Results for crystals of space group P-4m2: isotopically pure lattice thermal conductivity at 300 K and heat capacity at 300 K

Collected below are the isotopically pure lattice thermal conductivity at 300 K and heat capacity at 300 K of 14 crystals of space group P-4m2, obtained from PBEsol calculations carried out with VASP.

```json
[
  {"crystal": "Ga2SbP", "lattice thermal conductivity at 300 K, single isotopes (W/(m K))": 24, "isobaric heat capacity at 300 K (J/(K·mol of atoms))": 23.09},
  {"crystal": "AlGa2InAs4", "lattice thermal conductivity at 300 K, single isotopes (W/(m K))": 16, "isobaric heat capacity at 300 K (J/(K·mol of atoms))": 23.20},
  {"crystal": "Si3Ge", "lattice thermal conductivity at 300 K, single isotopes (W/(m K))": 76, "isobaric heat capacity at 300 K (J/(K·mol of atoms))": 20.80},
  {"crystal": "Li2Zn2AsP", "lattice thermal conductivity at 300 K, single isotopes (W/(m K))": 6, "isobaric heat capacity at 300 K (J/(K·mol of atoms))": 22.59},
  {"crystal": "ZnCdTe2", "lattice thermal conductivity at 300 K, single isotopes (W/(m K))": 7, "isobaric heat capacity at 300 K (J/(K·mol of atoms))": 24.32},
  {"crystal": "MgZnSe2", "lattice thermal conductivity at 300 K, single isotopes (W/(m K))": 13, "isobaric heat capacity at 300 K (J/(K·mol of atoms))": 23.38},
  {"crystal": "MgZnO2", "lattice thermal conductivity at 300 K, single isotopes (W/(m K))": 44, "isobaric heat capacity at 300 K (J/(K·mol of atoms))": 19.21},
  {"crystal": "Al2AsP", "lattice thermal conductivity at 300 K, single isotopes (W/(m K))": 50, "isobaric heat capacity at 300 K (J/(K·mol of atoms))": 21.42},
  {"crystal": "MgZnS2", "lattice thermal conductivity at 300 K, single isotopes (W/(m K))": 17, "isobaric heat capacity at 300 K (J/(K·mol of atoms))": 22.26},
  {"crystal": "Be2TeS", "lattice thermal conductivity at 300 K, single isotopes (W/(m K))": 62, "isobaric heat capacity at 300 K (J/(K·mol of atoms))": 19.80},
  {"crystal": "Zn2SeS", "lattice thermal conductivity at 300 K, single isotopes (W/(m K))": 19, "isobaric heat capacity at 300 K (J/(K·mol of atoms))": 23.22},
  {"crystal": "GaAlSb2", "lattice thermal conductivity at 300 K, single isotopes (W/(m K))": 34, "isobaric heat capacity at 300 K (J/(K·mol of atoms))": 23.35},
  {"crystal": "ZnBeSe2", "lattice thermal conductivity at 300 K, single isotopes (W/(m K))": 26, "isobaric heat capacity at 300 K (J/(K·mol of atoms))": 22.03},
  {"crystal": "HgZnTe2", "lattice thermal conductivity at 300 K, single isotopes (W/(m K))": 3, "isobaric heat capacity at 300 K (J/(K·mol of atoms))": 24.41}
]
```

Broadly speaking, heat capacity at 300 K and isotopically pure lattice thermal conductivity at 300 K move in opposite directions: the crystals whose heat capacity at 300 K is higher mostly show a lower isotopically pure lattice thermal conductivity at 300 K. Counter to this trend, the heat capacity at 300 K of GaAlSb2 (23.35 J/(K·mol of atoms)) is higher than that of Li2Zn2AsP (22.59 J/(K·mol of atoms)), and yet the isotopically pure lattice thermal conductivity at 300 K of GaAlSb2 (34 W/(m K)) is higher than that of Li2Zn2AsP (6 W/(m K)). Replacing one element by the next member below it in the same group, as in MgZnO2 44 W/(m K), MgZnS2 17 W/(m K), MgZnSe2 13 W/(m K), lowers the isotopically pure lattice thermal conductivity at 300 K at every step.